## Volume per atom and density: calculated values for crystals that contain yttrium

The table lists the volume per atom and density of 10 crystals that contain yttrium, calculated with PBE in VASP 6.6.1. The mean atomic mass is not a calculated result. It follows directly from the chemical formula.

```
crystal,structure,volume per atom (Å³),mean atomic mass (u),density (g/cm³)
Tb3YPb,P3m1,32.82,154.6,7.8
YAs2,rutile,31.43,79.6,4.2
YTl2,cubic Laves,28.27,165.9,9.7
Y4N,Pm-3m,24.70,73.9,5.0
LuY3O2,P4mm,22.26,78.9,5.9
YP3,I4/mmm,17.96,45.5,4.2
Gd2YN3,P-3m1,15.25,74.2,8.1
Y2C5,F-43m,14.45,34.0,3.9
Y5AlN6,Pmmm,13.85,46.3,5.6
YAl3N4,P-43m,12.36,28.2,3.8
```

The density is highest for YTl2 (9.7 g/cm³) and lowest for YAl3N4 (3.8 g/cm³). As a rule, a higher density goes with a higher mean atomic mass, though not in every case. Y5AlN6 and YAs2 run against this tendency. Although the density of Y5AlN6 is higher, 5.6 g/cm³ as against 4.2 g/cm³, its mean atomic mass (46.3 u) is lower than that of YAs2 (79.6 u). Density is mean atomic mass divided by volume per atom. For YAs2 the mean atomic mass is larger than for Y5AlN6, but the volume per atom is larger still: 31.43 Å³ against 13.85 Å³. Therefore YAs2 is less dense. PBE usually gives volumes slightly larger than measured, and so densities slightly too low.